## Crystals that contain aluminium: density and volume per atom

Values of density and volume per atom for 10 crystals that contain aluminium. They were calculated in LAMMPS with rigid-ion Morse. Unlike the other columns, the mean atomic mass is derived from the formula.

\begin{tabular}{lrrr}
\hline
crystal & density (g/cm³) & mean atomic mass (u) & volume per atom (Å³) \\
\hline
NdAlO3 (cubic perovskite) & 6.64 & 43.84 & 10.962 \\
BaZrAl2O6 (P2\_1/m) & 4.72 & 37.85 & 13.323 \\
MgZrAl2O6 (R32) & 4.63 & 26.55 & 9.520 \\
Al2SnO5 (Pnma) & 4.62 & 31.58 & 11.355 \\
Sc3Zn2AlO8 (R-3m) & 4.43 & 30.04 & 11.272 \\
Al2Ge2O7 (C2/c) & 4.13 & 28.29 & 11.364 \\
ZrTiAl4O10 (Amm2) & 3.95 & 25.44 & 10.689 \\
Al2O3 (Pna2\_1) & 3.90 & 20.39 & 8.674 \\
ScAlO3 (R3m) & 3.87 & 23.99 & 10.294 \\
LiAlO2 (I4\_1/amd) & 3.51 & 16.48 & 7.787 \\
\hline
\end{tabular}

A higher mean atomic mass mostly goes with a higher density in this table. An example that breaks the trend is Sc3Zn2AlO8, whose mean atomic mass of 30.04 u is higher than the 26.55 u of MgZrAl2O6, but whose density of 4.43 g/cm³ is lower than the 4.63 g/cm³ of MgZrAl2O6. The volume per atom of Sc3Zn2AlO8 is 11.272 Å³, against 9.520 Å³ for MgZrAl2O6. This is why Sc3Zn2AlO8 is the less dense of the two, despite its heavier atoms. For density, the top value is 6.64 g/cm³, for NdAlO3. The bottom value is 3.51 g/cm³, for LiAlO2.